Maximum atomic spin moment, work function and surface energy of films that contain iron

Using GPAW with PBEsol, I calculated the maximum atomic spin moment, work function and surface energy of 12 films that contain iron, as listed below.

```
crystal,crystal structure,film,max. spin moment of an atom (μB),work function (eV),surface energy (J/m²)
FeB4(010),Pnnm,5.3 Å,0.53,5.89,4.0
LiFe6Ge4(10-11),R-3m,8.4 Å,1.86,3.74,1.8
Fe3Ni(010),Cmmm,7.8 Å,2.73,4.92,2.6
MnFeB2(100),Pmn2_1,5.9 Å,2.62,4.82,3.5
FeCo2Pd2(100),C2/m,10.9 Å,2.86,4.89,2.3
FePd(11-20),R-3m,8.0 Å,2.99,4.56,2.0
FeMo2(11-20),CdI2 type,4.3 Å,2.18,4.69,2.8
FeCoB2(100),Pmn2_1,9.0 Å,1.95,5.15,3.4
Fe2As(100),P4/nmm,3.6 Å,2.24,4.56,1.5
Fe3Ni2(110),C2/m,11.2 Å,2.67,4.80,2.6
AlFe2Co(110),P4/mmm,3.8 Å,2.42,4.65,2.3
FeNi2Pt(110),Imma,8.5 Å,2.98,5.29,2.1
```

There was a general tendency for a higher surface energy to go with a larger work function. FeMo2(11-20) and FeNi2Pt(110) did not fit this. The surface energy of FeMo2(11-20) was higher (2.8 J/m² against 2.1 J/m²), but its work function was smaller, 4.69 eV against 5.29 eV. Averaged over the 3 crystals that contain boron, the surface energy was 3.6 J/m². For the others the mean was 2.2 J/m².